# Crystals that contain oxygen: band gaps

The table lists the band gaps of 9 crystals that contain oxygen, calculated with HSE06@PBE in GPAW. All structures were relaxed with PBE before these calculations. Unlike the other columns, the mean atomic mass follows directly from the formula.

<table>
<tr><th>crystal</th><th>structure</th><th>band gap (eV)</th><th>mean atomic mass (u)</th></tr>
<tr><td>Ca2WMoO8</td><td>I-4</td><td>5.436</td><td>41</td></tr>
<tr><td>Ba4Sb2O</td><td>I4/mmm</td><td>1.215</td><td>116</td></tr>
<tr><td>SnC2O6</td><td>C222</td><td>4.015</td><td>27</td></tr>
<tr><td>AlInCdO4</td><td>Imma</td><td>2.828</td><td>45</td></tr>
<tr><td>LuTaO4</td><td>P-4m2</td><td>4.516</td><td>70</td></tr>
<tr><td>LuAlBi2O6</td><td>R3</td><td>4.362</td><td>72</td></tr>
<tr><td>K3S2O</td><td>P3</td><td>2.728</td><td>33</td></tr>
<tr><td>CsLaZr2O6</td><td>Amm2</td><td>5.045</td><td>55</td></tr>
<tr><td>KLaZr2O6</td><td>Imm2</td><td>5.658</td><td>46</td></tr>
</table>

At 5.658 eV, the band gap of KLaZr2O6 is the largest in the set. That of Ba4Sb2O, 1.215 eV, is the smallest. In these data, the mean atomic mass gives no clear indication of the band gap.